### Formation energy, estimated Vickers hardness and longitudinal speed of sound in crystals of space group Pm that contain nitrogen, calculated values

The table lists formation energy, estimated Vickers hardness and longitudinal speed of sound for 9 crystals of space group Pm that contain nitrogen. All values were calculated with PET-OMat-S in UPET 0.3.1.

| crystal | formation energy (eV/atom) | estimated Vickers hardness (GPa) | longitudinal speed of sound (km/s) |
|---|---|---|---|
| Si5SnN8 | −0.83 | 13 | 8.8 |
| Al3GaP2N2 | −0.71 | 10 | 7.9 |
| Al3Ga3In2N8 | −0.67 | 14 | 7.3 |
| AlGaPN | −0.46 | 9 | 6.9 |
| AlIn3N4 | −0.29 | 10 | 6.0 |
| Si2GeSn3N8 | −0.17 | 8 | 6.5 |
| Ga2In2As3N | −0.09 | 5 | 4.3 |
| GaIn3N4 | −0.07 | 10 | 5.7 |
| SiGeSn4N8 | 0.02 | 6 | 5.8 |

- SiGeSn4N8 has the highest formation energy in the table, 0.02 eV/atom. Si5SnN8 has the lowest formation energy, −0.83 eV/atom.
- A higher formation energy mostly goes with a lower longitudinal speed of sound in this table.
- Compare SiGeSn4N8 with Ga2In2As3N. SiGeSn4N8 has the higher formation energy (0.02 eV/atom against −0.09 eV/atom), but its longitudinal speed of sound is higher (5.8 km/s against 4.3 km/s).
- The 4 crystals that contain aluminium have a mean formation energy of −0.53 eV/atom. The others have a mean formation energy of −0.23 eV/atom.

The calculations say nothing about whether all these crystals can be made. Several are hypothetical.